### Table of volume per atom and density for crystals that contain silicon

In the table, 10 crystals that contain silicon are listed together with their volume per atom and density, obtained from PBEsol calculations performed in VASP. No calculation is involved in the mean atomic mass, which is determined by the formula.

```
crystal      structure  volume per atom (Å³)  mean atomic mass (u)  density (g/cm³)
Si7Ge3             R3m                  20.8                 41.45            3.309
ZrTi2TaSi4        Cmmm                  15.4                 60.03            6.483
ZrW3Si4           Pmm2                  15.3                 94.39           10.224
NiIr3Si2Ge2         Pm                  14.3                104.60           12.154
Nb3Co3Si2Ge        P-6                  13.3                 64.92            8.089
HfVSiN             R3m                  12.9                 67.88            8.708
Mg2SiSnN4        I-42m                  12.1                 31.43            4.316
Si5SnN8             Pm                  11.3                 26.51            3.883
Hf2SiGe3N8          Cm                  10.9                 51.07            7.815
W8SiCN6           Fmm2                  10.8                 99.68           15.394
```

Of the crystals listed, W8SiCN6 has the highest density, 15.394 g/cm³, and Si7Ge3 has the lowest density, 3.309 g/cm³. The densities roughly follow the mean atomic masses, with the higher densities found mostly among the crystals of higher mean atomic mass. A counterexample is Si7Ge3, whose mean atomic mass (41.45 u) is higher than that of Mg2SiSnN4 (31.43 u) but whose density (3.309 g/cm³) is lower than the value for Mg2SiSnN4 (4.316 g/cm³). The volume per atom is 20.8 Å³ for Si7Ge3 and 12.1 Å³ for Mg2SiSnN4. This difference accounts for the lower density of Si7Ge3, even though its atoms are heavier.